**Density and volume per atom across crystals of space group P6_3/mmc that contain boron**

For each of 13 crystals of space group P6_3/mmc that contain boron, we calculated the density and volume per atom with PBE, using VASP.

| crystal | density (g/cm³) | volume per atom (Å³) |
|---|---|---|
| CrB3S2 | 4.14 | 9.9 |
| MgB2 | 2.45 | 10.4 |
| CaB3 | 2.65 | 11.4 |
| Pt2B | 17.02 | 13.0 |
| HfBO | 6.61 | 17.2 |
| Hf3B | 12.93 | 17.5 |
| Ga2BAs3 | 5.37 | 19.3 |
| YB | 3.68 | 22.5 |
| Sc4BSb3 | 5.04 | 22.9 |
| Na3ZrB | 2.40 | 23.7 |
| BaTl3B | 8.42 | 30.0 |
| Ca3B | 1.60 | 34.0 |
| Cs2B | 2.67 | 57.3 |

Set against the density, the volume per atom of these crystals shows no evident trend. It helps to recall that density is mean atomic mass divided by volume per atom. In units of u and Å³ this ratio is multiplied by 1.6605 to obtain g/cm³. With almost equal density, 2.65 g/cm³ for CaB3 and 2.67 g/cm³ for Cs2B, the two crystals still differ clearly in volume per atom: 11.4 Å³ and 57.3 Å³.